## Table of density of states near the Fermi level and electron–phonon coupling constant for crystals of two elements

The calculations covered 13 crystals of two elements. They were done in the unnamed plane-wave code with PBEsol. The table records the density of states near the Fermi level and electron–phonon coupling constant for each.

| crystal | DOS within 0.2 eV of the Fermi level (states/eV per atom) | electron–phonon coupling λ |
|---|---|---|
| Ti2Mo (P-3m1) | 1.266 | 0.903 |
| Ta5W (Cmmm) | 1.110 | 0.742 |
| Nb2W (I4/mmm) | 0.942 | 0.631 |
| Cu2W (P6/mmm) | 0.891 | 0.451 |
| CuRu3 (P-6m2) | 0.712 | 0.359 |
| ZrAl (Cmcm) | 0.703 | 0.492 |
| ZrIr3 (Cu3Au type) | 0.672 | 0.394 |
| NbIr3 (Cu3Au type) | 0.389 | 0.216 |
| BaAu2 (P6/mmm) | 0.338 | 0.308 |
| Al7Ir (Cmmm) | 0.326 | 0.502 |
| CuAu3 (Cu3Au type) | 0.315 | 0.185 |
| Na2Au (I4/mcm) | 0.299 | 0.193 |
| Al2Cu (P-3m1) | 0.269 | 0.285 |

The electron–phonon coupling constant was largest for Ti2Mo (0.903) and smallest for CuAu3 (0.185). We saw a tendency in the table. Where the density of states near the Fermi level was higher, the electron–phonon coupling constant was mostly larger too. Compare CuRu3 with Al7Ir. The density of states near the Fermi level of CuRu3 was 0.712 states/eV per atom, that of Al7Ir was 0.326 states/eV per atom. The electron–phonon coupling constant came to 0.359 and 0.502. So the electron–phonon coupling constant of CuRu3 was smaller, against the tendency. The mean electron–phonon coupling constant was 0.229 for the 3 crystals that contain gold. It was 0.497 for all other crystals.